### Volume per atom and Young's modulus of crystals of four elements

Each row is one of 18 crystals of four elements. The columns give the volume per atom and Young's modulus. These are calculated values (PET-OMAD-S+D3(BJ), UPET 0.3.1).

| crystal | volume per atom (Å³) | Young's modulus (GPa) |
|---|---|---|
| GaInB2N4 (P-42m) | 9.031 | 308 |
| Si2GePbO8 (Pm) | 9.537 | 317 |
| AlCuSi2N4 (I-4) | 9.649 | 293 |
| Sc2Al3InN6 (P-3m1) | 9.718 | 381 |
| Li2BiPO6 (R3) | 9.865 | 112 |
| YScAl2N4 (R-3m) | 10.225 | 349 |
| Li2VBiO6 (R3) | 10.492 | 113 |
| Sc2GaIn3N6 (C2/m) | 11.337 | 272 |
| Y2ScGaN4 (P2/m) | 12.053 | 260 |
| Y3Sc2InN6 (P-3m1) | 12.613 | 294 |
| AlGaIn4N6 (Pc) | 13.698 | 158 |
| Zn3AlGaN4 (Cc) | 13.839 | 76 |
| Al2BSbAs2 (I-4m2) | 20.763 | 96 |
| AsPTe2Se (R3m) | 22.981 | 66 |
| AlGaInAs3 (Imm2) | 23.784 | 79 |
| In4GeP2Te (I-42m) | 27.661 | 58 |
| Cd4TeSe2S (Pmm2) | 27.733 | 38 |
| Cs2SnPbI6 (Pmc2_1) | 39.698 | 20 |

Sc2Al3InN6 has the highest Young's modulus in the table, with 381 GPa. Cs2SnPbI6 has the lowest Young's modulus, with 20 GPa. Crystals with a larger volume per atom tend to have a lower Young's modulus. The trend is not strict. For Y3Sc2InN6 the volume per atom is 12.613 Å³, for Li2BiPO6 it is 9.865 Å³. So Y3Sc2InN6 has the larger volume per atom. But the Young's modulus of Y3Sc2InN6 (294 GPa) is higher than that of Li2BiPO6 (112 GPa). Compare Sc2Al3InN6 and Li2BiPO6. The volume per atom is nearly equal (9.718 Å³ and 9.865 Å³). The Young's modulus, however, is 381 GPa and 112 GPa.